For 17 crystals of space group P3m1 that contain sulfur, density and mean nearest-neighbour distance were calculated with PET-OMat-S+D3(BJ), using UPET 0.3.1. Unlike the other columns, mean atomic mass needs no calculation beyond the formula.

```
crystal,density (g/cm³),mean atomic mass (u),mean nearest-neighbour distance (Å)
Zn2BeSeS2,4.21,47,2.259
BaBeS2,3.51,53,2.326
Al8Se5S3,3.15,44,2.402
Mo2SeS3,5.65,61,2.420
W2SeS3,8.26,90,2.430
W2MoSe2S4,7.56,83,2.433
WMoSe2S2,7.46,84,2.458
GeSeS,4.80,61,2.480
W4TeSe4S3,9.01,106,2.501
Ga8Te4Se3S,5.18,84,2.508
In4SeS3,4.86,79,2.567
ZrSn4Se2S8,4.70,65,2.600
Hg4TeSeS2,7.67,134,2.618
Zn3Cd3Te5S,5.60,100,2.633
In4TeSeS2,5.22,91,2.653
Zr3HfSe7S,5.97,86,2.660
Hg6Te2Se3S,7.76,144,2.676
```

The mean atomic mass and the mean nearest-neighbour distance tend to rise together: a higher mean atomic mass mostly comes with a larger mean nearest-neighbour distance. W2SeS3 does not fit this trend. Its mean atomic mass is higher than that of ZrSn4Se2S8 (90 u against 65 u), yet its mean nearest-neighbour distance is smaller (2.430 Å against 2.600 Å). Mean nearest-neighbour distance ranges from 2.259 Å for Zn2BeSeS2 to 2.676 Å for Hg6Te2Se3S.

Whether each of these crystals can be made is beyond what these calculations show. Some are known only on paper.